### Table of maximum shift of a host atom and gap between filled and empty levels for point defects in crystals that contain oxygen

For 12 point defects in crystals that contain oxygen, we calculated the maximum shift of a host atom and gap between filled and empty levels with PBEsol in VASP, and the results are collected below.

| crystal | crystal structure | defect | max. shift of a host atom (Å) | gap between filled and empty levels (eV) |
|---|---|---|---|---|
| Ta2O5 | Cmmm | O interstitial, cell of 29 atoms | 0.724 | 2.128 |
| HfWO5 | Pmma | Hf vacancy, cell of 27 atoms | 0.593 | 0.000 |
| MnO | R-3m | Mn vacancy, cell of 27 atoms | 0.267 | 0.000 |
| SrMnO3 | I4/mcm | Mn vacancy, cell of 39 atoms | 0.159 | 0.000 |
| MgZnO2 | Cm | Mg vacancy (site 1 of 3), cell of 23 atoms | 0.356 | 0.000 |
| BaO2 | I4/mmm | Ba vacancy, cell of 23 atoms | 0.095 | 0.000 |
| WO3 | Cmmm | O vacancy (site 2 of 2), +0.75% biaxial strain in the (110) plane, cell of 31 atoms | 0.185 | 0.000 |
| ScGaCu2O4 | P-3m1 | Ga interstitial, cell of 33 atoms | 1.695 | 0.000 |
| SiO2 | I-42d | Si vacancy, cell of 23 atoms | 0.295 | 0.000 |
| Ba2ZrTiO6 | Fm-3m | Ti-on-Zr antisite, cell of 40 atoms | 0.152 | 2.410 |
| MgTiO3 | R-3 | Ti vacancy, cell of 39 atoms | 0.353 | 0.000 |
| GaInO3 | R-3 | Cu interstitial, cell of 41 atoms | 0.245 | 0.000 |

Of all the entries, the Ga interstitial in ScGaCu2O4 comes out with the largest maximum shift of a host atom (1.695 Å) and the Ba vacancy in BaO2 with the smallest maximum shift of a host atom (0.095 Å). Knowing the gap between filled and empty levels of a crystal in this table tells one little about its maximum shift of a host atom.